Crystals of three elements: densities of states near the Fermi level

The table lists densities of states near the Fermi level for 7 crystals of three elements, calculated with optB88-vdW in VASP. These calculations start from structures that had already been relaxed with rVV10. Mean atomic masses are listed for reference. They follow from the formula alone.

```
crystal,DOS within 0.2 eV of the Fermi level (states/eV per atom),mean atomic mass (u)
IrOsTe4 (P2/m),0.88,149
IrOsSe4 (P2/m),1.00,116
AlInAs2 (P-3m1),0.46,73
CrCuBr4 (P2/m),0.55,73
VMoCl6 (P-31m),0.61,45
CoPS3 (C2/m),0.34,37
CrPS3 (C2/m),0.37,36
```

Crystals with a higher mean atomic mass mostly have a higher density of states near the Fermi level as well. AlInAs2 and VMoCl6 go against this. The mean atomic mass is 73 u for AlInAs2 and 45 u for VMoCl6, while the density of states near the Fermi level is 0.46 states/eV per atom for AlInAs2 and 0.61 states/eV per atom for VMoCl6, so AlInAs2 has the lower density of states near the Fermi level despite its higher mean atomic mass. Of all entries, IrOsSe4 has the highest density of states near the Fermi level (1.00 states/eV per atom) and CoPS3 the lowest density of states near the Fermi level (0.34 states/eV per atom).